# Worked example: lattice parameter a, density and band gap of crystals of space group I4/mmm that contain iodine

Using LDA as implemented in SIESTA, the lattice parameter a, density and band gap were calculated for 7 crystals of space group I4/mmm that contain iodine. The results are shown below. Keep in mind that the mean atomic mass needs no calculation of this kind, since the formula alone fixes it.

| crystal | a (Å) | mean atomic mass (u) | density (g/cm³) | band gap (eV) |
|---|---|---|---|---|
| Ti5AlI2 | 3.8854 | 65.01 | 5.2 | 0.0 |
| ScPd5I2 | 3.9882 | 103.86 | 8.8 | 0.0 |
| Sr2CuI2O2 | 3.9673 | 74.94 | 5.8 | 0.0 |
| Li4AsI | 5.9204 | 38.26 | 3.0 | 0.0 |
| Ca4BiI5 | 6.1650 | 100.38 | 4.3 | 1.6 |
| Ca4PI5 | 6.0073 | 82.58 | 3.8 | 1.9 |
| Ca4AsI5 | 6.0402 | 86.97 | 3.9 | 1.9 |

The lattice parameter a ranges from 3.8854 Å for Ti5AlI2 up to 6.1650 Å for Ca4BiI5. On the whole, a larger band gap goes with a larger lattice parameter a in this table. A case that runs against it is Ca4PI5, whose band gap of 1.9 eV exceeds the 1.6 eV of Ca4BiI5, while its lattice parameter a of 6.0073 Å is smaller than the value for Ca4BiI5, 6.1650 Å. LDA usually gives volumes slightly smaller than measured, and so densities slightly too high.